Table of basal-plane product of resistivity and mean free path and phonon-limited resistivity at 300 K for crystals that contain nitrogen

I calculated the basal-plane product of resistivity and mean free path and phonon-limited resistivity at 300 K of 9 crystals that contain nitrogen with r2SCAN, using the unnamed code, and collected the results in the table below. The mean atomic mass follows from the chemical formula alone, so it is not a computed result.

| crystal | structure | mean atomic mass (u) | basal-plane product of resistivity and mean free path (×10⁻¹⁶ Ω m²) | resistivity from phonons at 300 K (μΩ cm) |
|---|---|---|---|---|
| WMoN | R3m | 97.9 | 9.99 | 34.79 |
| TaVN | P3m1 | 82.0 | 10.08 | 18.21 |
| TaNb2CN2 | P-6m2 | 67.8 | 10.27 | 20.46 |
| NbW2CN2 | P3m1 | 83.4 | 11.26 | 32.96 |
| Ti3C2N | I4/mmm | 30.3 | 11.96 | 14.54 |
| Hf3C2N | I4/mmm | 95.6 | 13.36 | 12.72 |
| ZrMoN2 | P-6m2 | 53.8 | 16.77 | 73.82 |
| Ti2CN | P-6m2 | 30.4 | 21.57 | 19.74 |
| HfTaCN | P3m1 | 96.4 | 33.12 | 28.92 |

The mean atomic mass and the basal-plane product of resistivity and mean free path do not follow each other in any clear way here.